**Crystals that contain hafnium: minimum direct gaps**

Using LDA (VWN) in FLEUR, we obtained the minimum direct gaps of 14 crystals that contain hafnium. The table shows them. The structures come from an earlier relaxation with PBE+D3(BJ). The mean atomic mass follows directly from the composition. It is not computed.

| crystal | structure | minimum direct gap (eV) | mean atomic mass (u) |
|---|---|---|---|
| HfO2 | CdI2 type | 4.75 | 70 |
| ZrHfO4 | P-3m1 | 4.29 | 56 |
| HfSeS | P3m1 | 1.42 | 97 |
| HfSe2 | CdI2 type | 1.26 | 112 |
| Hf3Se2S4 | P-3m1 | 1.18 | 91 |
| Hf3Se2S4 | P3m1 | 1.17 | 91 |
| HfSn3SeS7 | P3m1 | 0.98 | 70 |
| HfS3 | P2_1/m | 0.97 | 69 |
| HfPtS4 | P2/m | 0.79 | 84 |
| ZrHfS4 | P2/m | 0.77 | 66 |
| ZrHf3S8 | C2/m | 0.71 | 74 |
| ZrHfS4 | C2/m | 0.58 | 66 |
| HfSeS | P2/m | 0.52 | 97 |
| HfSeS | C2/m | 0.27 | 97 |

For minimum direct gap, HfO2 stands at the top with 4.75 eV. HfSeS (C2/m) stands at the bottom with 0.27 eV. No clear trend connects the mean atomic mass with the minimum direct gap in this set.